Here are 10 crystals that contain caesium. We calculated their volume per atom and maximum atomic spin moment with PBE+U, using VASP.

| crystal | volume per atom (Å³) | max. spin moment of an atom (μB) |
|---|---|---|
| Cs3FeO3 (P2_1/c) | 25.1 | 4.13 |
| CsCaVF7 (Cmcm) | 16.2 | 1.01 |
| Cs2KCo2F9 (P6_3/mmc) | 18.1 | 3.23 |
| Cs2MnCu3O4 (Ibam) | 17.5 | 4.48 |
| Cs2KMnF7 (P4/mbm) | 20.1 | 2.97 |
| CsLiCoF4 (P2_1/c) | 19.2 | 2.75 |
| Cs2MnZnF6 (P4/mmm) | 16.4 | 4.67 |
| Cs2In2Fe2O7 (P-31m) | 15.4 | 4.30 |
| CsK2MnF6 (I4/mmm) | 21.1 | 3.82 |
| CsK2Mn2F9 (P-62c) | 17.7 | 3.96 |

What about the volume per atom and the maximum atomic spin moment? In this table I don't see a clear link between them. The volume per atom runs from 15.4 Å³ for Cs2In2Fe2O7 up to 25.1 Å³ for Cs3FeO3.